This table holds the work function, surface energy and density of states near the Fermi level for 12 films that contain platinum. None of it is measured: the numbers were computed with LDA, using VASP 6.6.1.

| crystal | crystal structure | film | work function (eV) | surface energy (J/m²) | DOS within 0.2 eV of the Fermi level (states/eV per atom) |
|---|---|---|---|---|---|
| LuPtBi(110) | half-Heusler | 11.5 Å | 4.08 | 1.296 | 0.20 |
| PtGe(001) | Pnma | 12.1 Å | 4.85 | 1.473 | 0.35 |
| PtTe2(11-20) | CdI2 type | 10.1 Å | 5.02 | 0.985 | 0.43 |
| NiPtGe2(010) | Pmc2_1 | 17.8 Å | 5.01 | 2.049 | 0.43 |
| PtSn2(111) | fluorite | 15.1 Å | 4.32 | 0.710 | 0.45 |
| Cu3Pt(100) | P2/m | 8.4 Å | 5.23 | 2.303 | 0.49 |
| PtBi(11-20) | NiAs type | 8.7 Å | 4.56 | 0.899 | 0.54 |
| CuPt(10-11) | R-3m | 9.2 Å | 5.58 | 2.165 | 0.75 |
| CoPt(11-20) | R-3m | 9.3 Å | 5.12 | 2.564 | 1.30 |
| CdNiPt2(010) | C2/m | 6.9 Å | 4.91 | 2.070 | 1.32 |
| NiPt(11-20) | R-3m | 9.3 Å | 5.25 | 2.558 | 1.73 |
| PdPt(100) | P4/nmm | 5.5 Å | 5.58 | 2.385 | 2.00 |

Where the surface energy is higher, the work function is usually larger too. For CoPt(11-20) and CuPt(10-11) the rule breaks down. The surface energy is 2.564 J/m² for CoPt(11-20) and 2.165 J/m² for CuPt(10-11), while the work function is 5.12 eV for CoPt(11-20) and 5.58 eV for CuPt(10-11), so the work function of CoPt(11-20) is smaller.